For 14 crystals that contain silicon, the minimum direct gap and effective hole mass were determined by calculation. The method was LAK and the code was VASP 6.6.1. Structural relaxation was carried out beforehand at the PBE level. The mean atomic mass is not a calculated quantity but follows directly from the chemical formula.

| crystal | structure | mean atomic mass (u) | minimum direct gap (eV) | hole mass (mₑ) |
|---|---|---|---|---|
| SiGeS4 | I-4 | 38 | 3.156 | 1.36 |
| Si4SnC5 | R3m | 29 | 3.238 | 0.63 |
| Si3Sn2C5 | P3m1 | 38 | 2.538 | 0.54 |
| ZrSiC2 | P6_3mc | 36 | 1.153 | 0.33 |
| ZrSi2GeN4O2 | P1 | 31 | 4.046 | 3.02 |
| SiGe3S8 | C2 | 42 | 2.625 | 0.93 |
| Si3N4 | P6_3/m | 20 | 5.551 | 1.06 |
| Zr3Si3N8 | R3 | 34 | 3.022 | 2.01 |
| HfSi2GeN4O2 | P1 | 40 | 4.115 | 2.66 |
| SiGeO4 | P2_1/c | 27 | 3.733 | 1.35 |
| MgHfSi2O7 | C2 | 34 | 5.529 | 2.65 |
| Hf2SiN4 | I-42d | 63 | 2.370 | 1.02 |
| MgSiO3 | C2/c | 20 | 5.488 | 3.48 |
| TiSiC2 | P3m1 | 25 | 1.847 | 0.66 |

Across the table, the effective hole mass spans from 0.33 mₑ in ZrSiC2 up to 3.48 mₑ in MgSiO3. In broad terms, the effective hole mass tends to be larger where the minimum direct gap is larger. Si3N4 and ZrSi2GeN4O2 run counter to this tendency. The minimum direct gap of Si3N4 (5.551 eV) exceeds that of ZrSi2GeN4O2 (4.046 eV), whereas the effective hole mass of Si3N4 (1.06 mₑ) is smaller than that of ZrSi2GeN4O2 (3.02 mₑ). A mean effective hole mass of 2.63 mₑ is obtained for the 5 crystals that contain oxygen, as opposed to 0.95 mₑ for the rest of the set.